Calculated values of defect formation energy and maximum shift of a host atom across titanium vacancies

The table below lists the calculated defect formation energy and maximum shift of a host atom of 14 titanium vacancies. All values were obtained with PET-OMat-S in UPET 0.3.1.

| crystal | crystal structure | defect | defect formation energy (eV) | max. shift of a host atom (Å) |
|---|---|---|---|---|
| HfTi2N3 | P-3m1 | Ti vacancy, cell of 23 atoms | 3.03 | 0.09 |
| TiMo3N4 | P6_3/mmc | Ti vacancy, cell of 31 atoms | 4.21 | 0.13 |
| TiN | NiAs type | Ti vacancy, cell of 35 atoms | 0.94 | 0.09 |
| HfTi5N6 | C2/m | Ti vacancy (site 2 of 3), cell of 23 atoms | 3.44 | 0.09 |
| TiAl2 | Cmcm | Ti vacancy, cell of 35 atoms | 2.32 | 0.13 |
| Ti5Sn3 | P6_3/mcm | Ti vacancy (15-fold site), cell of 31 atoms | 1.12 | 0.32 |
| Ti5SiN8 | I-4 | Ti vacancy (site 1 of 2), cell of 27 atoms | 10.50 | 0.17 |
| TiNiSi2 | Pmmn | Ti vacancy, cell of 31 atoms | 1.48 | 0.20 |
| TiAlC2 | R-3m | Ti vacancy, cell of 27 atoms | 7.59 | 0.12 |
| TiNbCN | P4/mmm | Ti vacancy, cell of 31 atoms | 3.53 | 0.08 |
| ZrTiN2 | P-6m2 | Ti vacancy, cell of 35 atoms | 4.25 | 0.14 |
| TiTaAl2 | Pmmm | Ti vacancy, cell of 31 atoms | 1.91 | 0.06 |
| Ba2SrTi3O9 | Amm2 | Ti vacancy (site 1 of 2), cell of 29 atoms | 14.07 | 0.40 |
| TiTaC2 | R-3m | Ti vacancy, cell of 27 atoms | 5.83 | 0.07 |

Sorting the crystals by defect formation energy brings no visible order to their maximum shift of a host atom. The highest defect formation energy in the table belongs to the Ti vacancy in Ba2SrTi3O9 (14.07 eV), and the lowest belongs to the Ti vacancy in TiN (0.94 eV).

The defects studied carry no charge, and their energies are for atoms exchanged with the pure elements.